Worked example: Debye temperature, shear modulus and mean nearest-neighbour distance of crystals of space group Pmmn

Using MACE-MPA-0 as implemented in MACE, the Debye temperature, shear modulus and mean nearest-neighbour distance were calculated for 17 crystals of space group Pmmn. The results are shown below.

```
crystal    elastic Debye temperature (K)  shear modulus (GPa)  mean nearest-neighbour distance (Å)
Pb2SeS                             186.1                22.33                                 3.03
Li6BiSb                            304.4                25.31                                 2.85
LiSbSe2                            219.9                18.30                                 2.76
Ru3Sb                              328.2                68.53                                 2.73
HfNb3Ge4                           301.5                48.48                                 2.67
Cu3Sn                              274.7                35.51                                 2.64
Gd4BiSbO4                          241.7                32.62                                 2.52
SrCo2AsP                           319.0                36.49                                 2.43
NiPtGe                             274.7                49.96                                 2.40
Ni3Si2Ge                           434.7                62.30                                 2.37
ZrNbC2                             721.8               178.85                                 2.28
HfNb3C4                            582.3               141.93                                 2.26
MgCdO2                             472.8                62.42                                 2.17
RbNaO2                             255.5                12.97                                 2.09
MgCo2O4                            573.2                67.19                                 1.94
SiGeSn2O8                          611.4                99.45                                 1.88
ScBO3                              477.1                31.35                                 1.48
```

Of the crystals in the table, Pb2SeS has the largest mean nearest-neighbour distance, 3.03 Å, and ScBO3 the smallest, 1.48 Å. Here the Debye temperature and the mean nearest-neighbour distance tend to move in opposite directions. Check Ru3Sb and RbNaO2 for yourself. Ru3Sb has the higher Debye temperature (328.2 K, against 255.5 K for RbNaO2), yet its mean nearest-neighbour distance (2.73 Å) is larger than that of RbNaO2 (2.09 Å). The Debye temperature is 472.8 K for MgCdO2 and 477.1 K for ScBO3, nearly the same. The mean nearest-neighbour distance, however, is 2.17 Å for the first and 1.48 Å for the second.